A look at crystals of space group P3m1 through their minimum direct gaps

For 8 crystals of space group P3m1, we calculated the minimum direct gaps with PBEsol+SOC, using VASP. The results are collected in the table that follows. The atomic positions and cell shapes come from an earlier relaxation with r2SCAN, a different method from the one used for the values themselves. The mean atomic mass was not computed in the calculations but derived from the formula.

| crystal | mean atomic mass (u) | minimum direct gap (eV) |
|---|---|---|
| ZnCdTe2 | 108 | 0.3 |
| YAgTe2 | 113 | 1.3 |
| YAgSe2 | 89 | 1.4 |
| ZnBeTe2 | 82 | 1.5 |
| YAgS2 | 65 | 2.0 |
| MgZnTe2 | 86 | 0.9 |
| GaB2SbAs2 | 60 | 0.2 |
| AlGeP | 44 | 0.9 |

- Of all the crystals in the table, YAgS2 has the largest minimum direct gap, at 2.0 eV, and GaB2SbAs2 has the smallest, at 0.2 eV.
- There is no evident pattern connecting the mean atomic mass with the minimum direct gap among these crystals.
- Of the crystals in the table, 3 contain yttrium. Their mean minimum direct gap is 1.6 eV, against 0.8 eV for the others.
- In the series YAgS2 2.0 eV, YAgSe2 1.4 eV, YAgTe2 1.3 eV, only one element changes, moving down a group of the periodic table, and the minimum direct gap falls at every step.